The table below lists mean nearest-neighbour distance and electron affinity for 12 films that contain tellurium, all calculated with PBE in SIESTA 5.4.2.

```
crystal,crystal structure,film,mean nearest-neighbour distance (Å),electron affinity (eV)
Na6SiTe(11-20),P-6m2,10.6 Å,3.0201,1.9
NaBiTe2(11-20),R-3m,4.5 Å,2.9670,3.1
MgTe(10-10),P6_422,14.2 Å,2.8058,4.1
MgSnTeC(11-20),–,"8 Å, Te at the surface",2.3193,4.1
Zn4CdTe5(100),I-4m2,8.9 Å,2.6758,3.4
BaTe(110),rock salt,19.7 Å,3.4633,1.8
InTe(100),I4/mcm,8.6 Å,3.0194,4.3
Hg2TeSe(11-20),P3m1,6.9 Å,2.7091,3.9
K4Na2Te3(110),–,"8 Å, K at the surface",3.2257,1.1
Ga2Te5(100),I4/m,11.8 Å,2.7169,4.3
Hf3Sn3Te2S10(110),–,"8 Å, Te at the surface",2.5149,5.3
AlCuTe2(110),I-42d,6.5 Å,2.6140,4.8
```

Of all the crystals listed, Hf3Sn3Te2S10(110) has the largest electron affinity (5.3 eV) and K4Na2Te3(110) the smallest (1.1 eV). Sorting by electron affinity mostly sorts by mean nearest-neighbour distance in reverse: crystals with a larger electron affinity generally show a smaller mean nearest-neighbour distance. The trend breaks for InTe(100) and Zn4CdTe5(100). With 4.3 eV against 3.4 eV, the electron affinity of InTe(100) is larger, while its mean nearest-neighbour distance of 3.0194 Å is larger than the 2.6758 Å of Zn4CdTe5(100). Averaged over the 3 crystals that contain sodium, the electron affinity is 2.0 eV. The others average 4.0 eV.